For 9 films with (110) faces, the mean nearest-neighbour distance and density of states near the Fermi level given in the table were obtained from PBE calculations performed with VASP.

```
crystal,crystal structure,film,mean nearest-neighbour distance (Å),DOS within 0.2 eV of the Fermi level (states/eV per atom)
YMg(110),CsCl type,10.8 Å,3.25,1.3
WSi2(110),I4/mmm,13.7 Å,2.56,0.5
In4Ni(110),Ccce,11.1 Å,2.59,0.5
Pd(110),fcc,5.6 Å,2.72,2.5
Ta(110),bcc,11.7 Å,2.81,1.4
ZrN(110),rock salt,9.7 Å,2.22,0.4
AlRu(110),–,"8 Å, Al at the surface",2.59,0.9
AlCo(110),CsCl type,12.1 Å,2.44,0.5
TiCo2Sn(110),Heusler,4.3 Å,2.37,1.0
```

Of all entries, Pd(110) shows the highest density of states near the Fermi level, 2.5 states/eV per atom, and ZrN(110) the lowest, 0.4 states/eV per atom. In general, a higher density of states near the Fermi level goes along with a larger mean nearest-neighbour distance in this set. This trend does not hold for every pair, however. Of TiCo2Sn(110) and In4Ni(110), TiCo2Sn(110) has the higher density of states near the Fermi level (1.0 states/eV per atom against 0.5 states/eV per atom), yet its mean nearest-neighbour distance (2.37 Å) is smaller than that of In4Ni(110) (2.59 Å).